### Mean nearest-neighbour distance, density and formation energy across crystals of space group Cm

For 11 crystals of space group Cm, the table gives the mean nearest-neighbour distance, density and formation energy as calculated with PBE in GPAW. Mean atomic masses come from the formulas, not from the calculations.

| crystal | mean nearest-neighbour distance (Å) | density (g/cm³) | mean atomic mass (u) | formation energy (eV/atom) |
|---|---|---|---|---|
| SnC | 1.97 | 5.86 | 65.36 | 0.857 |
| Fe3NiC4 | 1.73 | 6.85 | 34.28 | 0.542 |
| Si5Ge4PbC2 | 2.15 | 4.78 | 55.18 | 0.322 |
| Si2Ge5Sn5 | 2.55 | 5.00 | 84.41 | 0.078 |
| Si6GeSnC8 | 1.91 | 4.13 | 28.50 | 0.030 |
| CuAg2TeS3I | 2.45 | 5.14 | 78.75 | −0.113 |
| AlIn4As5 | 2.61 | 5.06 | 86.09 | −0.290 |
| Hf2Pt2SeS7 | 2.45 | 6.62 | 87.54 | −0.878 |
| Sr2Ge2As3Cl3 | 2.71 | 3.86 | 65.16 | −0.974 |
| Sr2Sn2As3Cl3 | 2.80 | 4.22 | 74.38 | −1.051 |
| Sr2Pb2As3Cl3 | 2.90 | 5.22 | 92.08 | −1.082 |

Crystals with a larger mean nearest-neighbour distance mostly have a lower formation energy. One exception is Si5Ge4PbC2 compared with Si6GeSnC8: a larger mean nearest-neighbour distance (2.15 Å against 1.91 Å), but a higher formation energy (0.322 eV/atom against 0.030 eV/atom). Down the group, the mean nearest-neighbour distance rises step by step: Sr2Ge2As3Cl3 2.71 Å, Sr2Sn2As3Cl3 2.80 Å, Sr2Pb2As3Cl3 2.90 Å. Calculations of this kind do not show whether all of these crystals can be made, and some exist only on paper.